Summary of mean nearest-neighbour distance and density for crystals of space group Fm-3m

The following table contains calculated values of the mean nearest-neighbour distance and density for 10 crystals of space group Fm-3m. The calculations were performed in VASP with rev-vdW-DF2. Unlike the other columns, the mean atomic mass derives from the chemical formula alone.

| crystal | mean nearest-neighbour distance (Å) | density (g/cm³) | mean atomic mass (u) |
|---|---|---|---|
| Sc6Al2O | 2.388 | 3.3 | 37.7 |
| Sc6Ga2O | 2.371 | 4.3 | 47.2 |
| Sc6In2O | 2.420 | 4.8 | 57.3 |
| Ba2CaOsO6 | 2.173 | 6.8 | 60.1 |
| TiZn3 | 2.666 | 6.9 | 61.0 |
| Rb2PtCl6 | 2.597 | 4.0 | 64.3 |
| CuAg7 | 2.862 | 10.2 | 102.3 |
| Rb2PtI6 | 2.979 | 5.3 | 125.3 |
| CuPt7 | 2.767 | 19.8 | 178.6 |
| CuAu7 | 2.882 | 17.7 | 180.3 |

The mean nearest-neighbour distance ranges from 2.173 Å for Ba2CaOsO6 to 2.979 Å for Rb2PtI6. A tendency is apparent: where the mean nearest-neighbour distance is larger, the mean atomic mass is usually higher as well. One exception is Sc6Al2O, compared with Ba2CaOsO6. Although the mean nearest-neighbour distance of Sc6Al2O is larger (2.388 Å against 2.173 Å), its mean atomic mass (37.7 u) is lower than that of Ba2CaOsO6 (60.1 u).